Computed defect formation energy and maximum gap near the Fermi level for a set of point defects in crystals that contain lithium

The table below lists the defect formation energy and maximum gap near the Fermi level of 13 point defects in crystals that contain lithium, all calculated with PBEsol in Quantum ESPRESSO 7.5.

```
crystal     crystal structure                                                                       defect  defect formation energy (eV)  max. gap near the Fermi level (eV)
BaLiF3       cubic perovskite                                            Li interstitial, cell of 41 atoms                           3.6                                6.57
LiO                     P-62m                                   Li vacancy (site 1 of 2), cell of 35 atoms                           3.3                                2.09
LiAlO2                   R-3m      Li vacancy, −0.75% biaxial strain in the (0001) plane, cell of 27 atoms                           5.0                                6.65
Na2LiSbO4               P-6m2  Li-on-Na antisite, −1% biaxial strain in the (0001) plane, cell of 32 atoms                          -0.4                                0.27
NaLiNb2O6                  R3                                    O vacancy (3-fold site), cell of 39 atoms                           5.9                                2.83
LiGaSiO4                 C2/m                                    O vacancy (4-fold site), cell of 27 atoms                           5.2                                2.57
BaLiH3       cubic perovskite                                                  H vacancy, cell of 39 atoms                           1.3                                1.28
BaLi2Ta2O7             I4/mmm                                                 Li vacancy, cell of 23 atoms                           5.0                                2.20
Li6SbAsO8                  P2                                   Li vacancy (site 4 of 6), cell of 31 atoms                           4.9                                3.07
Li4CdP2                  R-3m                                   Li vacancy (6-fold site), cell of 27 atoms                           2.0                                0.56
LiMgN                    Pnma                                          Mg-on-Li antisite, cell of 24 atoms                           1.7                                2.20
Li4TaAlO6                Amm2                                   Li vacancy (5-fold site), cell of 35 atoms                           4.6                                3.20
LiCu3O2                  R-3m                                                 Li vacancy, cell of 23 atoms                           2.6                                1.31
```

Crystals with a higher defect formation energy tend to have a larger maximum gap near the Fermi level as well, although the trend is not strict. Not every pair follows this pattern. Compare the O vacancy in LiGaSiO4 and the Li interstitial in BaLiF3: the O vacancy in LiGaSiO4 has the higher defect formation energy, 5.2 eV to 3.6 eV, and still its maximum gap near the Fermi level, 2.57 eV, is smaller than the 6.57 eV of the Li interstitial in BaLiF3. If we separate out the 9 crystals that contain oxygen, their defect formation energy averages 4.0 eV, against 2.1 eV for the others.